# Crystals of space group Amm2, minimum optical phonon frequency and shear modulus

Below are minimum optical phonon frequency and shear modulus of 14 crystals of space group Amm2, calculated with PET-OMat-S using UPET 0.3.1.

| crystal | min. optical phonon at Γ (cm⁻¹) | shear modulus (GPa) |
|---|---|---|
| In7Au4Bi | 28.7 | 13.80 |
| Mg6AuSb | 41.6 | 14.81 |
| Mg2Cd2TeSeS2 | 37.3 | 15.51 |
| Ca2CdPd | 74.3 | 15.75 |
| MgSn3O4 | 55.0 | 25.40 |
| NiCu5Sn2 | 79.4 | 42.06 |
| Fe2CoPd3 | 61.4 | 46.01 |
| Fe2SbAs | 46.0 | 52.34 |
| Hf2MnAl2Mo | 73.1 | 66.11 |
| ZrNbIr2 | 89.4 | 74.14 |
| Zr2NbRu3Si3 | 90.8 | 91.36 |
| TaWMo2P4 | 114.1 | 134.76 |
| TaW2CN2 | 122.3 | 198.49 |
| AlB3N4 | 307.2 | 207.25 |

The minimum optical phonon frequency and the shear modulus tend to move together: higher minimum optical phonon frequency, higher shear modulus. One exception is Ca2CdPd. Its minimum optical phonon frequency is higher than that of Fe2SbAs (74.3 cm⁻¹ vs 46.0 cm⁻¹), but its shear modulus is lower (15.75 GPa vs 52.34 GPa). Hf2MnAl2Mo and NiCu5Sn2 go against the trend too. The minimum optical phonon frequency is higher for NiCu5Sn2 (79.4 cm⁻¹ against 73.1 cm⁻¹), but the shear modulus of NiCu5Sn2 is lower (42.06 GPa against 66.11 GPa). For the 3 entries that contain magnesium, the shear modulus averages 18.57 GPa. The remaining ones average 85.64 GPa.